**Computed maximum zone-centre phonon frequency without LO shift and minimum optical phonon frequency for crystals of space group P4/mmm that contain molybdenum**

Using UPET 0.3.1 at the PET-OMAD-S level, I obtained the maximum zone-centre phonon frequency without LO shift and minimum optical phonon frequency for 12 crystals of space group P4/mmm that contain molybdenum, as tabulated below. The mean atomic mass in the table is not a result of the calculations but follows directly from each formula.

```json
[
  {"crystal": "Ta3Mo", "mean atomic mass (u)": 159.7, "max. phonon at Γ, no LO shift (cm⁻¹)": 204.66, "min. optical phonon at Γ (cm⁻¹)": 108.02},
  {"crystal": "HfTaMo2", "mean atomic mass (u)": 137.8, "max. phonon at Γ, no LO shift (cm⁻¹)": 207.14, "min. optical phonon at Γ (cm⁻¹)": 86.85},
  {"crystal": "TaNbMo2", "mean atomic mass (u)": 116.4, "max. phonon at Γ, no LO shift (cm⁻¹)": 243.85, "min. optical phonon at Γ (cm⁻¹)": 110.57},
  {"crystal": "RuMo", "mean atomic mass (u)": 98.5, "max. phonon at Γ, no LO shift (cm⁻¹)": 219.69, "min. optical phonon at Γ (cm⁻¹)": 148.84},
  {"crystal": "WMoSi4", "mean atomic mass (u)": 65.4, "max. phonon at Γ, no LO shift (cm⁻¹)": 421.46, "min. optical phonon at Γ (cm⁻¹)": 150.20},
  {"crystal": "TiTaAl5Mo", "mean atomic mass (u)": 57.5, "max. phonon at Γ, no LO shift (cm⁻¹)": 334.24, "min. optical phonon at Γ (cm⁻¹)": 121.70},
  {"crystal": "YMo4N5", "mean atomic mass (u)": 54.3, "max. phonon at Γ, no LO shift (cm⁻¹)": 772.98, "min. optical phonon at Γ (cm⁻¹)": 26.73},
  {"crystal": "ZrMoCN", "mean atomic mass (u)": 53.3, "max. phonon at Γ, no LO shift (cm⁻¹)": 569.29, "min. optical phonon at Γ (cm⁻¹)": 61.48},
  {"crystal": "VMoN2", "mean atomic mass (u)": 43.7, "max. phonon at Γ, no LO shift (cm⁻¹)": 547.57, "min. optical phonon at Γ (cm⁻¹)": -358.91},
  {"crystal": "MoTeO6", "mean atomic mass (u)": 39.9, "max. phonon at Γ, no LO shift (cm⁻¹)": 831.69, "min. optical phonon at Γ (cm⁻¹)": -375.08},
  {"crystal": "MoSiN2", "mean atomic mass (u)": 38.0, "max. phonon at Γ, no LO shift (cm⁻¹)": 499.93, "min. optical phonon at Γ (cm⁻¹)": -432.31},
  {"crystal": "CrMoO6", "mean atomic mass (u)": 30.5, "max. phonon at Γ, no LO shift (cm⁻¹)": 818.34, "min. optical phonon at Γ (cm⁻¹)": -512.86}
]
```

As a rule, though not without exceptions, the crystals with a higher maximum zone-centre phonon frequency without LO shift are those whose mean atomic mass is lower. An exception is found for YMo4N5 and MoSiN2: the maximum zone-centre phonon frequency without LO shift of YMo4N5 is higher (772.98 cm⁻¹ against 499.93 cm⁻¹), yet its mean atomic mass is higher (54.3 u against 38.0 u). In terms of maximum zone-centre phonon frequency without LO shift, MoTeO6 (831.69 cm⁻¹) and Ta3Mo (204.66 cm⁻¹) mark the two ends of the set. Negative entries in the table denote imaginary phonon frequencies, and where I find one, the structure is not stable in this form.